The table below lists the volume per atom, band gap and lattice parameter c of 14 crystals of space group C2 that contain phosphorus, calculated with rev-vdW-DF2 in VASP.

```json
[
  {"crystal": "SiGe3P4Br4", "volume per atom (Å³)": 28.101, "band gap (eV)": 0.347, "c (Å)": 7.49},
  {"crystal": "Si3GeP4Br4", "volume per atom (Å³)": 27.353, "band gap (eV)": 0.636, "c (Å)": 7.47},
  {"crystal": "AgWP2Se6", "volume per atom (Å³)": 24.077, "band gap (eV)": 0.000, "c (Å)": 6.84},
  {"crystal": "MgSnP2S6", "volume per atom (Å³)": 22.743, "band gap (eV)": 1.603, "c (Å)": 6.84},
  {"crystal": "LiVP2Se6", "volume per atom (Å³)": 22.629, "band gap (eV)": 0.000, "c (Å)": 6.90},
  {"crystal": "MnSnP2S6", "volume per atom (Å³)": 22.358, "band gap (eV)": 0.888, "c (Å)": 6.78},
  {"crystal": "CuMoP2S6", "volume per atom (Å³)": 19.425, "band gap (eV)": 0.212, "c (Å)": 6.62},
  {"crystal": "TiNiP2S6", "volume per atom (Å³)": 19.049, "band gap (eV)": 0.366, "c (Å)": 6.53},
  {"crystal": "MnFeP2S6", "volume per atom (Å³)": 18.984, "band gap (eV)": 0.000, "c (Å)": 6.60},
  {"crystal": "VCuP2S6", "volume per atom (Å³)": 18.878, "band gap (eV)": 0.000, "c (Å)": 6.54},
  {"crystal": "MnCrP2S6", "volume per atom (Å³)": 18.873, "band gap (eV)": 0.000, "c (Å)": 6.56},
  {"crystal": "CrCuP2S6", "volume per atom (Å³)": 18.832, "band gap (eV)": 0.658, "c (Å)": 6.60},
  {"crystal": "FeCoP2S6", "volume per atom (Å³)": 18.098, "band gap (eV)": 0.000, "c (Å)": 6.54},
  {"crystal": "TaNb3P4", "volume per atom (Å³)": 15.945, "band gap (eV)": 0.000, "c (Å)": 4.73}
]
```

Of the crystals in the table, SiGe3P4Br4 has the largest lattice parameter c (7.49 Å) and TaNb3P4 the smallest (4.73 Å). Crystals with a larger lattice parameter c tend to have a larger volume per atom as well, although the relation is not strict. Compared with TiNiP2S6, CrCuP2S6 has the larger lattice parameter c (6.60 Å against 6.53 Å) and nevertheless the smaller volume per atom (18.832 Å³ against 19.049 Å³), contrary to the tendency.